The table below holds 10 crystals that contain tantalum. Its columns give the effective hole mass, volume per atom and formation energy. The values come from calculations with PBE in VASP.

| crystal | hole mass (mₑ) | volume per atom (Å³) | formation energy (eV/atom) |
|---|---|---|---|
| ScZrTiTaO8 (I-4) | 1.77 | 10.86 | -3.1388 |
| LuTa2AlO8 (P2) | 1.93 | 11.52 | -3.0736 |
| TaNbAl2Pb4O12 (I4/mmm) | 0.48 | 12.55 | -2.1797 |
| LaYTaNbO8 (P2) | 2.23 | 13.28 | -3.2255 |
| Ba2TaAsO6 (Fm-3m) | 0.34 | 14.59 | -2.4968 |
| LaTaSn2O6 (R-3) | 0.71 | 15.80 | -2.3099 |
| LaTaPb2O6 (R3) | 1.41 | 16.17 | -2.3209 |
| Na2Ta2S3O3 (R3) | 0.76 | 16.75 | -1.6347 |
| LaTa2AlS8 (C2) | 0.52 | 23.35 | -1.0612 |
| TaNbS5 (Pmn2_1) | 0.97 | 32.25 | -0.7027 |

TaNbS5 has the largest volume per atom here, 32.25 Å³. ScZrTiTaO8 has the smallest, 10.86 Å³. The volume per atom and the formation energy tend to go together. A larger volume per atom mostly comes with a higher formation energy.

Compare LaYTaNbO8 with LuTa2AlO8. The volume per atom of LaYTaNbO8 is larger, 13.28 Å³ against 11.52 Å³. But the formation energy of LaYTaNbO8 is lower, -3.2255 eV/atom against -3.0736 eV/atom. We see the same break with Ba2TaAsO6 and TaNbAl2Pb4O12. For Ba2TaAsO6, the volume per atom is 14.59 Å³. For TaNbAl2Pb4O12, it is 12.55 Å³. So Ba2TaAsO6 has the larger volume per atom of the two. Still, its formation energy is lower: -2.4968 eV/atom for Ba2TaAsO6 and -2.1797 eV/atom for TaNbAl2Pb4O12.